For 9 films with (11-20) faces, the minimum direct gap, electron affinity and ionisation energy given here were obtained from calculations with r2SCAN+D4, performed in the unnamed code. The calculations rest on crystal structures obtained beforehand by relaxation with PBEsol.

| crystal | crystal structure | film | minimum direct gap (eV) | electron affinity (eV) | ionisation energy (eV) |
|---|---|---|---|---|---|
| Al2O3(11-20) | R-3 | 9.6 Å | 4.408 | 3.231 | 7.6 |
| Na3I2Br(11-20) | P-6m2 | 8.6 Å | 4.373 | 2.118 | 6.5 |
| InF3(11-20) | R-3c | 5.4 Å | 4.265 | 5.873 | 10.1 |
| ZnHgSeS(11-20) | P3m1 | 6.1 Å | 1.958 | 4.053 | 6.0 |
| Al2GaAs3(11-20) | P3m1 | 8.0 Å | 1.698 | 4.142 | 5.5 |
| Zn2Hg3Te4Se(11-20) | R3m | 6.6 Å | 1.427 | 3.860 | 5.3 |
| In2AsP(11-20) | R3m | 6.3 Å | 1.075 | 4.516 | 5.3 |
| GaInSb2(11-20) | R3m | 11.2 Å | 0.768 | 3.981 | 4.7 |
| GaIn3N4(11-20) | R3m | 8.6 Å | 0.707 | 4.661 | 5.3 |

As a rule, though with some deviations, the crystals whose ionisation energy is higher are also those whose minimum direct gap is larger. InF3(11-20) and Al2O3(11-20) do not follow the tendency. The ionisation energy is 10.1 eV for InF3(11-20) and 7.6 eV for Al2O3(11-20), so higher for InF3(11-20), while the minimum direct gap of InF3(11-20) (4.265 eV) is smaller than that of Al2O3(11-20) (4.408 eV). Taken as a group, the 3 crystals that contain gallium reach a mean minimum direct gap of 1.058 eV. The mean for the rest of the table is 2.918 eV.